Each of the 9 crystals of space group P3m1 in the table was calculated with PET-MAD-S 1.6 using UPET 0.3.1, and the columns give their minimum optical phonon frequency, Poisson's ratio and longitudinal speed of sound.

| crystal | min. optical phonon at Γ (cm⁻¹) | Poisson's ratio | longitudinal speed of sound (km/s) |
|---|---|---|---|
| GaBP2 | 135.6 | 0.2096 | 7.65 |
| WMoSiC | 161.3 | 0.2700 | 6.50 |
| TiAl2Rh | 91.0 | 0.2722 | 6.04 |
| TaVC | 167.6 | 0.2751 | 5.90 |
| AlGa2AsP2 | 66.1 | 0.2450 | 5.82 |
| HfMoC | 116.1 | 0.3509 | 5.16 |
| Zn6Se5S | 33.5 | 0.2965 | 4.48 |
| Cu4TeSeS2 | 34.5 | 0.4082 | 4.24 |
| GeSnPb4 | 19.7 | 0.3292 | 2.74 |

The Poisson's ratio ranges from 0.2096 for GaBP2 to 0.4082 for Cu4TeSeS2. There is a general tendency in the table for the longitudinal speed of sound to be lower when the Poisson's ratio is higher. An exception is found in TiAl2Rh and AlGa2AsP2, where the crystal with the higher Poisson's ratio, TiAl2Rh (0.2722 against 0.2450), has the higher longitudinal speed of sound, 6.04 km/s against 5.82 km/s.

We should keep in mind that such calculations do not show whether every one of these crystals can be made. Some are known only on paper.